## Calculated density, volume per atom and formation energy of crystals that contain iridium

Here we look at 12 crystals that contain iridium. Their density, volume per atom and formation energy were calculated with LDA, using VASP, and are collected in the table. Keep in mind that the mean atomic mass needs no calculation of this kind, since the formula alone fixes it.

| crystal | mean atomic mass (u) | density (g/cm³) | volume per atom (Å³) | formation energy (eV/atom) |
|---|---|---|---|---|
| Al2CoIr (Heusler) | 76 | 10.4 | 12.22 | -0.828 |
| Hf2Al3Ir (R-3m) | 105 | 10.8 | 16.08 | -0.714 |
| ZrTiIrMo (F-43m) | 107 | 11.2 | 15.79 | -0.562 |
| Al7CoCu4Ir4 (Cmm2) | 79 | 10.3 | 12.85 | -0.542 |
| NiIr2Si6 (Immm) | 68 | 7.9 | 14.35 | -0.541 |
| LiIr6P4 (P-6m2) | 117 | 14.1 | 13.77 | -0.484 |
| TiAgIr2 (P4/mmm) | 135 | 15.6 | 14.39 | -0.339 |
| IrRu2 (C2/c) | 131 | 16.3 | 13.40 | -0.056 |
| IrRu3 (Pmm2) | 124 | 15.5 | 13.29 | -0.045 |
| NiIrRu2 (P3m1) | 113 | 14.8 | 12.73 | 0.026 |
| Mn3AuIrMo3 (Pm) | 105 | 13.1 | 13.32 | 0.033 |
| Ag2PtIr3 (P4mm) | 165 | 18.5 | 14.75 | 0.076 |

In this set, no crystal has a formation energy above that of Ag2PtIr3 (0.076 eV/atom), and none has one below that of Al2CoIr (-0.828 eV/atom). On the whole, a higher formation energy goes with a higher density in this table. Check Mn3AuIrMo3 and TiAgIr2 for yourself. Mn3AuIrMo3 has the higher formation energy (0.033 eV/atom, against -0.339 eV/atom for TiAgIr2), yet its density (13.1 g/cm³) is lower than that of TiAgIr2 (15.6 g/cm³).